### Band gap, electron affinity and ionisation energy of sheets that contain cadmium

The table below lists the band gap, electron affinity and ionisation energy of 7 sheets that contain cadmium, which we calculate with LDA in GPAW. All structures come from a prior relaxation with PBEsol.

```
crystal   band gap (eV)  electron affinity (eV)  ionisation energy (eV)
CdGeI6              0.3                    5.64                    5.95
CdGeBr6             1.4                    5.42                    6.83
CdGeCl6             2.5                    5.10                    7.61
MgCdI3Cl            2.2                    4.10                    6.34
MgCdI4              2.4                    4.00                    6.43
MgCdCl4             4.2                    3.98                    8.20
MgCdICl3            3.4                    3.70                    7.07
```

In most cases, a larger band gap goes together with a smaller electron affinity. Compare CdGeCl6 with MgCdI3Cl: CdGeCl6 has the larger band gap, 2.5 eV against 2.2 eV, while its electron affinity of 5.10 eV is larger than the 4.10 eV of MgCdI3Cl.